Shear modulus, volume per atom, elastic constant C11 and Poisson's ratio of crystals that contain selenium

This memo covers 13 crystals that contain selenium. For each one the table gives the shear modulus, volume per atom, elastic constant C11 and Poisson's ratio, calculated with MACE-MPA-0 in MACE.

```
crystal	structure	shear modulus (GPa)	volume per atom (Å³)	C11 (GPa)	Poisson's ratio
Zn4Se3S	Pm-3m	36	18.6	115.7	0.29
Mn6Zn2SeC	P4/mmm	36	14.3	244.1	0.34
ZnFe2Se4	spinel	30	19.1	90.8	0.28
Zn2TeSe	R-3m	28	21.5	93.0	0.29
Zn4TeSe3	P-43m	24	25.3	72.0	0.30
Ni5CuSe6	R-3	20	15.9	133.8	0.41
Pd3Se2	R32	19	19.4	93.1	0.37
RbBiSe2	R-3m	17	33.1	55.4	0.26
SiSe2	P3_221	15	26.3	37.8	0.24
ZnCdHgSe3	P3m1	15	28.2	66.6	0.35
Mg2HgTe2Se	I-4m2	14	32.9	60.2	0.33
Cd5Te4Se	I-4m2	12	35.4	54.1	0.34
AlAgSeS	R3m	10	24.2	61.5	0.39
```

In general, a higher elastic constant C11 goes with a smaller volume per atom in this set, with some exceptions. An example against the trend: RbBiSe2 has a higher elastic constant C11 than SiSe2, 55.4 GPa compared with 37.8 GPa, and still a larger volume per atom, 33.1 Å³ compared with 26.3 Å³. Crystals that contain tellurium (4 of them) average 28.8 Å³ in volume per atom, while the remaining ones average 22.1 Å³. I find the largest volume per atom for Cd5Te4Se, 35.4 Å³, and the smallest volume per atom for Mn6Zn2SeC, 14.3 Å³.